# Crystals that contain zirconium: calculated longitudinal speed of sound, density, formation energy and Debye temperature

Listed below are 10 crystals that contain zirconium with their longitudinal speed of sound, density, formation energy and Debye temperature, all calculated with r2SCAN using the unnamed plane-wave code.

| crystal | structure | longitudinal speed of sound (km/s) | density (g/cm³) | formation energy (eV/atom) | elastic Debye temperature (K) |
|---|---|---|---|---|---|
| ZrTeO | P2_13 | 5.02 | 6.95 | -2.18 | 315 |
| ZrHfSiGe | P4/mmm | 4.95 | 7.77 | -0.72 | 323 |
| ZrHf3N4 | P-6m2 | 6.43 | 12.09 | -1.88 | 545 |
| ZrHfTi2N4 | P4mm | 7.76 | 8.09 | -1.89 | 679 |
| ZrHfN2 | P-6m2 | 6.77 | 10.44 | -1.88 | 565 |
| Ba3Zr2O7 | I4/mmm | 6.08 | 6.08 | -3.48 | 447 |
| Zr2CN | P4/mmm | 8.48 | 6.89 | -1.56 | 733 |
| BaSrZrTiO6 | I-4 | 7.26 | 5.71 | -3.50 | 579 |
| Zr4NiPd3Sn4 | P-43m | 5.18 | 8.09 | -0.84 | 344 |
| BaZrSe3 | Pnma | 3.83 | 5.54 | -1.95 | 237 |

The values of longitudinal speed of sound span from 8.48 km/s for Zr2CN down to 3.83 km/s for BaZrSe3. Crystals with a higher Debye temperature tend to have a higher longitudinal speed of sound. ZrHfSiGe and ZrTeO are one exception to this tendency: ZrHfSiGe has the higher Debye temperature (323 K against 315 K), yet its longitudinal speed of sound is lower (4.95 km/s against 5.02 km/s).